## Comparing point defects in crystals that contain niobium by change in volume per atom and distance to the site's neighbours

Below you will find 15 point defects in crystals that contain niobium. Their change in volume per atom and distance to the site's neighbours were calculated with PBE, and GPAW 26.7.0 was the program used.

```
crystal     crystal structure                                           defect  change in volume (%)  mean distance to neighbours (Å)
TaNb2P3                    C2                                           25% Mo                  -1.6                            2.515
YNb6Sn6                P6/mmm                                         16.7% Al                  -1.2                            2.885
TiTaNbC3                 P3m1                       Mo-doped, cell of 24 atoms                  -0.7                            2.218
TaNb2C3                 P-3m1                        W-doped, cell of 24 atoms                  -0.6                            2.216
ZrNbSi2                Pmc2_1                                           25% Sc                  -0.2                            2.718
TaNb3                   Fm-3m                       Zr-doped, cell of 32 atoms                   0.6                            2.916
NbSiAs                 P4/nmm                       Ge-doped, cell of 24 atoms                   0.6                            2.609
Ta2Nb2AsP3                 C2                                         12.5% Hf                   0.8                            2.610
NbReSi                  P-62m                                         16.7% Ge                   1.5                            2.520
TaNb5N6                  Pmm2                                           20% Hf                   1.6                            2.280
TaNbC2                  P-6m2                                           25% Hf                   1.7                            2.338
NbSi3C4                  P3m1                        P-doped, cell of 32 atoms                   3.3                            2.195
NbCo3                  P4/mmm  16.7% Pt, −2% biaxial strain in the (001) plane                   3.5                            2.583
NbSiC2                 P6_3mc                       Bi-doped, cell of 32 atoms                   4.0                            2.315
Ta3Nb3Ga4                Amm2                                           25% Sn                   4.4                            2.815
```

The largest change in volume per atom belongs to Ta3Nb3Ga4 with 25% Sn, at 4.4 %. At the other end sits TaNb2P3 with 25% Mo, whose change in volume per atom of -1.6 % is the smallest in the table. It is worth checking whether change in volume per atom and distance to the site's neighbours are related. For these crystals, no clear link can be seen.